# A survey of minimum direct gaps in crystals of space group Cmc2_1

Here we compare 14 crystals of space group Cmc2_1 in terms of their minimum direct gaps. The values were computed with PBE0@PBE, using GPAW. The geometries used here come from an earlier relaxation with PBE. The mean atomic mass column needs no calculation, since it is fixed by the formula of each crystal.

| crystal | mean atomic mass (u) | minimum direct gap (eV) |
|---|---|---|
| GaIn2N3 | 57 | 1.70 |
| Cd3Se2S | 88 | 2.13 |
| GaIn2P3 | 65 | 2.23 |
| Cs2Se3 | 101 | 2.33 |
| AlGa2P3 | 43 | 3.03 |
| K2S3 | 35 | 3.08 |
| Zn3SO2 | 43 | 3.40 |
| Al3PN2 | 23 | 4.22 |
| SiSb2O5 | 44 | 4.68 |
| SiAs2O5 | 32 | 5.50 |
| Al2BN3 | 18 | 6.84 |
| Si2N2O | 20 | 7.14 |
| CaMgF4 | 23 | 9.67 |
| SrMgF4 | 31 | 9.69 |

The minimum direct gap spans a range from 1.70 eV for GaIn2N3 to 9.69 eV for SrMgF4. As a rule, crystals with a higher mean atomic mass tend to have a smaller minimum direct gap, though the tendency is not strict. Compare Cs2Se3 with GaIn2N3. Although Cs2Se3 has the higher mean atomic mass (101 u versus 57 u), its minimum direct gap of 2.33 eV is larger than that of GaIn2N3, which is 1.70 eV. Another case is SiSb2O5 compared with K2S3. Although SiSb2O5 has a higher mean atomic mass (44 u versus 35 u), its minimum direct gap (4.68 eV) is larger than that of K2S3 (3.08 eV). The 3 crystals that contain gallium have a mean minimum direct gap of 2.32 eV, the others one of 5.33 eV.